### Films that contain vanadium: calculated surface energy, electron affinity and ionisation energy

For 6 films that contain vanadium, the surface energy, electron affinity and ionisation energy given below were obtained from r2SCAN+rVV10 calculations performed with the unnamed plane-wave code.

| crystal | crystal structure | film | surface energy (J/m²) | electron affinity (eV) | ionisation energy (eV) |
|---|---|---|---|---|---|
| MgVO3(010) | Cmcm | 5.1 Å | 0.98 | 3.333 | 5.07 |
| YVO4(101) | I4_1/a | 13.7 Å | 1.31 | 2.823 | 6.15 |
| NbVO5(010) | Cm | 9.2 Å | 0.84 | 4.947 | 6.99 |
| TaVO5(010) | P2_1/m | 3.7 Å | 0.72 | 4.951 | 7.19 |
| BiVO4(100) | P4/nbm | 11.2 Å | 0.43 | 5.322 | 7.32 |
| LuVO4(110) | I4_1/amd | 5.0 Å | 1.10 | 4.495 | 7.93 |

Among the crystals considered, YVO4(101) has the highest surface energy (1.31 J/m²) and BiVO4(100) the lowest (0.43 J/m²). The surface energy tends to be lower where the electron affinity is larger, although the trend is not strict. One departure from the trend involves LuVO4(110) and MgVO3(010): LuVO4(110) has the larger electron affinity of the two (4.495 eV versus 3.333 eV) but the higher surface energy (1.10 J/m² versus 0.98 J/m²).